The table below lists the volume per atom, density and formation energy of 10 crystals of space group P4mm, all calculated with r2SCAN+SOC in the unnamed plane-wave code.

| crystal | volume per atom (Å³) | density (g/cm³) | formation energy (eV/atom) |
|---|---|---|---|
| Th2BrN2Cl | 20.62 | 8.152 | -2.3595 |
| Ti2TaWN2 | 12.27 | 11.016 | -0.6043 |
| Zr2TaWN2 | 14.77 | 10.777 | -0.5363 |
| Hf2TaWN2 | 14.35 | 14.463 | -0.5246 |
| TaWMo2N2 | 12.13 | 13.339 | -0.5171 |
| IrRuSiGe | 13.49 | 12.123 | -0.2582 |
| VIrRuGe | 13.71 | 12.621 | -0.2302 |
| TiIrRuW | 15.04 | 14.489 | -0.2176 |
| TiCuRuW | 14.32 | 11.492 | -0.1023 |
| TiAgRuW | 15.89 | 11.510 | 0.0412 |

The density and the volume per atom vary largely independently of each other across the table. To obtain the density, we divide the mean atomic mass by the volume per atom and, for a mass in u and a volume in Å³, multiply by 1.6605 to express the result in g/cm³. Replacing one element by the one below it in the same group does not shift the volume per atom the same way each time, as Ti2TaWN2 12.27 Å³, Zr2TaWN2 14.77 Å³, Hf2TaWN2 14.35 Å³ shows.